Calculated values of band gaps for 6 crystals that contain magnesium follow. Method: PBE+D3(BJ). Program: GPAW 26.7.0. Mean atomic mass: from the formula, not computed.

| crystal | mean atomic mass (u) | band gap (eV) |
|---|---|---|
| Mg2PbBr6 (R3m) | 81.69 | 2.691 |
| MgPbO2 (P4mm) | 65.88 | 1.651 |
| MgZnSn2O4 (I4mm) | 48.89 | 1.521 |
| Mg4AsI5 (I4/mmm) | 80.66 | 1.070 |
| MgCdNF (P3m1) | 42.43 | 0.000 |
| MgSiI2O2 (Pmm2) | 56.36 | 0.000 |

Mg2PbBr6 (81.69 u) and Mg4AsI5 (80.66 u) match in mean atomic mass. Their band gap differs: 2.691 eV for Mg2PbBr6, 1.070 eV for Mg4AsI5. A higher mean atomic mass mostly goes with a larger band gap in this table. Compare Mg4AsI5 and MgPbO2: mean atomic mass 80.66 u against 65.88 u, band gap 1.070 eV against 1.651 eV. Despite the higher mean atomic mass, Mg4AsI5 has the smaller band gap.